**Densities of states near the Fermi level of crystals of four elements**

Values of densities of states near the Fermi level for 11 crystals of four elements are given below. They were computed with VASP using BLYP. Before the property calculations, each structure was relaxed with PBEsol. The mean atomic mass is not a calculated result. It follows from the chemical formula.

| crystal | DOS within 0.2 eV of the Fermi level (states/eV per atom) | mean atomic mass (u) |
|---|---|---|
| KYCrO3 (Imm2) | 0.41 | 38 |
| MnFeNi5Ir (Pmm2) | 1.09 | 75 |
| SrCaRu2O6 (I-42m) | 0.53 | 43 |
| CaFeSO (P6_3mc) | 0.69 | 36 |
| MnFeNi5Ru (Pmm2) | 1.08 | 63 |
| KYCoO3 (Imm2) | 0.45 | 39 |
| ZrHfSiGe (Pmm2) | 0.38 | 93 |
| SrCaTa2O6 (I-42m) | 0.27 | 59 |
| ZrTaSiGe (Pmm2) | 0.42 | 93 |
| MnFeNi5Pt (Pmm2) | 0.80 | 75 |
| ZrTi2N2O (I4mm) | 0.54 | 38 |

Density of states near the Fermi level ranges from 0.27 states/eV per atom for SrCaTa2O6 to 1.09 states/eV per atom for MnFeNi5Ir. The values of density of states near the Fermi level give no clear indication of mean atomic mass here. Mean density of states near the Fermi level: 0.99 states/eV per atom for the 3 crystals that contain nickel, 0.46 states/eV per atom for the rest.